**Crystals of two elements, calculated elastic constant C11, maximum zone-centre phonon frequency without LO shift and elastic constant C44**

Calculated with PET-OMat-S in UPET: elastic constant C11, maximum zone-centre phonon frequency without LO shift and elastic constant C44 for 8 crystals of two elements.

| crystal | structure | C11 (GPa) | max. phonon at Γ, no LO shift (cm⁻¹) | C44 (GPa) |
|---|---|---|---|---|
| ScN | rock salt | 377.67 | 277.51 | 163.00 |
| Co4Pd | I4/mmm | 302.20 | 243.68 | 124.70 |
| HfPd5 | F-43m | 229.71 | 337.14 | 62.78 |
| Cu7W | Fm-3m | 183.11 | 248.55 | 64.16 |
| Ta2In3 | P4/m | 152.96 | 171.33 | 50.26 |
| ThNi2 | P6/mmm | 123.48 | 224.24 | 16.12 |
| La3Sn | Cu3Au type | 61.45 | 98.06 | 28.28 |
| Ac3Ge | P6_3/mmc | 43.42 | 109.24 | 15.65 |

Crystals with a higher maximum zone-centre phonon frequency without LO shift mostly have a higher elastic constant C11, with some exceptions. HfPd5 and ScN go against this: HfPd5 has the higher maximum zone-centre phonon frequency without LO shift (337.14 cm⁻¹ against 277.51 cm⁻¹) but the lower elastic constant C11 (229.71 GPa against 377.67 GPa).